Listed below are density of states near the Fermi level and work function of 9 films that contain germanium. Every value was calculated with RPBE using VASP 6.6.1. All structures come from an earlier relaxation with PBE, a different method.

| crystal | crystal structure | film | DOS within 0.2 eV of the Fermi level (states/eV per atom) | work function (eV) |
|---|---|---|---|---|
| MgMnGe(100) | P4/nmm | 5.8 Å | 0.677 | 3.98 |
| TiTaSi3Ge(100) | C2 | 4.3 Å | 0.486 | 4.21 |
| W3Si4Ge2(010) | C2/m | 4.6 Å | 0.754 | 4.45 |
| TiSiGe(001) | C2/c | 6.5 Å | 0.978 | 3.81 |
| CoNiGe2(010) | Pmn2_1 | 16.0 Å | 0.684 | 4.51 |
| NaAlGe(100) | P4/nmm | 10.5 Å | 0.182 | 3.41 |
| TiNiSiGe(100) | Pmn2_1 | 5.8 Å | 0.777 | 4.33 |
| Pt2SiGe(100) | Pmma | 7.5 Å | 0.300 | 4.72 |
| MoSiGe(100) | Cmmm | 9.3 Å | 0.561 | 4.11 |

The density of states near the Fermi level does not follow the work function in any clear way across these crystals. Of the crystals in the table, TiSiGe(001) has the highest density of states near the Fermi level, 0.978 states/eV per atom, and NaAlGe(100) the lowest density of states near the Fermi level, 0.182 states/eV per atom.